Calculated band gap and mean nearest-neighbour distance for crystals that contain oxygen

9 crystals that contain oxygen. Columns: band gap and mean nearest-neighbour distance. Values calculated with LDA, run in CP2K 2026.2. The mean atomic mass needs no calculation and is given from the formula.

| crystal | mean atomic mass (u) | band gap (eV) | mean nearest-neighbour distance (Å) |
|---|---|---|---|
| MgPb3O4 (P4/mmm) | 88.74 | 0.00 | 2.2198 |
| Sb2Se2O (P4/nmm) | 83.49 | 0.00 | 2.5042 |
| GeSnO2 (P4/nmm) | 55.83 | 0.55 | 2.1261 |
| LaCO (C2/m) | 55.64 | 2.79 | 2.0001 |
| Sb6C5O5 (Cm) | 54.41 | 0.31 | 1.9844 |
| BiSbAs2O8 (Pm) | 50.71 | 3.02 | 1.7669 |
| CdGeO3 (R-3c) | 46.61 | 1.23 | 1.9552 |
| Ca6GeSnO2 (P4/mmm) | 46.38 | 0.00 | 2.5349 |
| KLaTiO4 (P4/nmm) | 41.41 | 2.44 | 2.0985 |

Range of mean nearest-neighbour distance: from 1.7669 Å for BiSbAs2O8 to 2.5349 Å for Ca6GeSnO2. Crystals with a larger mean nearest-neighbour distance mostly have a smaller band gap. Exception: LaCO has the larger mean nearest-neighbour distance (2.0001 Å vs 1.9552 Å for CdGeO3), but its band gap is larger (2.79 eV vs 1.23 eV). KLaTiO4 and Sb6C5O5 also go against the trend: KLaTiO4 has the larger mean nearest-neighbour distance (2.0985 Å vs. 1.9844 Å), but its band gap is larger (2.44 eV vs. 0.31 eV). GeSnO2 and KLaTiO4 match closely in mean nearest-neighbour distance (2.1261 Å vs 2.0985 Å) while differing in band gap (0.55 eV vs 2.44 eV).